The values of densities in this table are calculated, not measured. They come from PBE runs in CP2K for 7 crystals of space group C2/m that contain silicon. Unlike the other columns, the mean atomic mass follows directly from the formula.

| crystal | mean atomic mass (u) | density (g/cm³) |
|---|---|---|
| NbW3Si8 | 72 | 8.637 |
| Ru2W3Si10 | 69 | 8.485 |
| SiGeSn2O8 | 39 | 5.957 |
| WSi2GeO8 | 37 | 6.321 |
| HfSi2GeO8 | 36 | 6.267 |
| Mg4HfSiO8 | 31 | 4.606 |
| Li2CdSiO4 | 27 | 4.507 |

Where the mean atomic mass is higher, the density is mostly higher too. Compare SiGeSn2O8 with WSi2GeO8. The mean atomic mass of SiGeSn2O8 is higher, at 39 u versus 37 u. Its density, at 5.957 g/cm³ versus 6.321 g/cm³, is lower all the same.

SiGeSn2O8 is less dense than WSi2GeO8 although its atoms are heavier. The reason is volume. Each atom of SiGeSn2O8 occupies 10.828 Å³, each atom of WSi2GeO8 9.647 Å³. Since density is mass over volume per atom, the extra room outweighs the extra mass. Split the table into the 3 crystals that contain tungsten and the rest. The mean density is 7.814 g/cm³ for the first group and 5.334 g/cm³ for the second. The highest density here is 8.637 g/cm³, for NbW3Si8. The lowest is 4.507 g/cm³, for Li2CdSiO4.